### Minimum optical phonon frequency and estimated Vickers hardness of crystals that contain boron

Using MACE with MACE-MPA-0+D3(BJ), the minimum optical phonon frequency and estimated Vickers hardness were calculated for 9 crystals that contain boron. The table shows the results. One column is not a calculated result: the mean atomic mass, which is fixed by the formula.

| crystal | structure | min. optical phonon at Γ (cm⁻¹) | estimated Vickers hardness (GPa) | mean atomic mass (u) |
|---|---|---|---|---|
| Al2GaBSb4 | Pm | 49.6 | 4.08 | 78 |
| Ga3BP4 | R3m | 64.5 | 6.42 | 43 |
| Al2GaB2As5 | Imm2 | 64.2 | 5.92 | 52 |
| Ga2BP3 | Imm2 | 97.4 | 6.74 | 41 |
| GaBSbP | P3m1 | 81.0 | 6.06 | 58 |
| Al3BP2N2 | P-4m2 | 157.6 | 10.83 | 23 |
| GaBP2 | P3m1 | 121.7 | 7.28 | 36 |
| Ga5BN6 | R3 | 143.7 | 15.45 | 37 |
| In2BP3 | Imm2 | 59.2 | 3.89 | 56 |

A higher estimated Vickers hardness mostly goes with a higher minimum optical phonon frequency in this table. The tendency does not hold for Al2GaBSb4 and In2BP3: Al2GaBSb4 has the higher estimated Vickers hardness, 4.08 GPa against 3.89 GPa, but a lower minimum optical phonon frequency, 49.6 cm⁻¹ against 59.2 cm⁻¹.